## Calculated elastic constant C11, mean nearest-neighbour distance, elastic constant C12 and density of elemental crystals

Calculations with CHGNet 0.3.0 in the chgnet package provided the elastic constant C11, mean nearest-neighbour distance, elastic constant C12 and density of 17 elemental crystals, which are summarized in the table below.

```
crystal  structure  C11 (GPa)  mean nearest-neighbour distance (Å)  C12 (GPa)  density (g/cm³)
C          diamond        554                                1.547     199.45              3.5
Si          I4/mmm         84                                2.370      51.03              2.2
Ge          I4/mmm         58                                2.474      61.50              4.8
Co             hcp        181                                2.481      92.39              9.0
Ru             fcc        304                                2.703     273.91             12.0
Ir             fcc        432                                2.741     309.58             21.9
Pt             fcc        256                                2.812     226.63             20.6
Ag             bcc         64                                2.860      88.11              9.9
Au             bcc        122                                2.869     130.05             18.0
Sn         diamond         38                                2.882      44.78              5.3
Zr          P6/mmm        123                                2.991      88.90              6.5
In             bcc         32                                3.319      38.43              6.8
Sb             fcc         12                                3.387      23.70              7.4
In             fcc         36                                3.398      34.01              6.9
La             hcp         18                                3.765      27.58              6.1
La        P6_3/mmc         15                                3.765      30.24              6.1
La             fcc         18                                3.765      21.08              6.1
```

At the upper end of the elastic constant C11 column stands C with 554 GPa. At the lower end stands Sb with 12 GPa. The elastic constant C11 and the elastic constant C12 tend to rise together: a higher elastic constant C11 usually comes with a higher elastic constant C12. Against this trend, C has a higher elastic constant C11 than Ru (554 GPa versus 304 GPa), and still the elastic constant C12 of C is lower: 199.45 GPa against 273.91 GPa. The 3 crystals that contain lanthanum have a mean elastic constant C11 of 17 GPa, the others one of 164 GPa.